Calculated ionisation energy and minimum direct gap for films that contain caesium

Each row of the table is one of 9 films that contain caesium. The columns hold ionisation energy and minimum direct gap, and these were computed in CP2K with LDA. A different method, PBE, was used to relax the structures first.

| crystal | crystal structure | film | ionisation energy (eV) | minimum direct gap (eV) |
|---|---|---|---|---|
| Cs2KScCl6(110) | Fm-3m | 11.7 Å | 6.72 | 3.52 |
| CsRbGeF6(110) | F-43m | 9.5 Å | 8.42 | 5.65 |
| CsTlICl(110) | P4mm | 14.1 Å | 5.25 | 2.88 |
| Cs2HgO2(110) | I4/mmm | 9.6 Å | 3.88 | 1.94 |
| Cs2CaZnBr6(110) | Fm-3m | 15.7 Å | 6.68 | 2.49 |
| Cs2Rb2Se3S3(010) | Cm | 11.9 Å | 4.45 | 0.89 |
| Cs2SnCl6(111) | Fm-3m | 12.4 Å | 6.98 | 2.55 |
| Cs6IClO2(11-20) | P-6m2 | 12.2 Å | 2.27 | 0.85 |
| Cs2SnI6(111) | Fm-3m | 7.0 Å | 5.99 | 0.51 |

For the minimum direct gap, the two ends of the range are CsRbGeF6(110) and Cs2SnI6(111). CsRbGeF6(110) sits at the top with 5.65 eV, and Cs2SnI6(111) sits at the bottom with 0.51 eV. For most crystals here, the minimum direct gap and the ionisation energy change in the same direction. A larger minimum direct gap usually comes with a higher ionisation energy.

The tendency does not hold everywhere. Take Cs2HgO2(110) and Cs2SnI6(111). The minimum direct gap of Cs2HgO2(110) is 1.94 eV and that of Cs2SnI6(111) is 0.51 eV, so Cs2HgO2(110) has the larger minimum direct gap. Even so, the ionisation energy of Cs2HgO2(110) is lower than that of Cs2SnI6(111), 3.88 eV compared with 5.99 eV. CsTlICl(110) and Cs2CaZnBr6(110) also go against the tendency. With 2.88 eV, the minimum direct gap of CsTlICl(110) is larger than the 2.49 eV of Cs2CaZnBr6(110). Its ionisation energy, however, is lower, at 5.25 eV compared with 6.68 eV.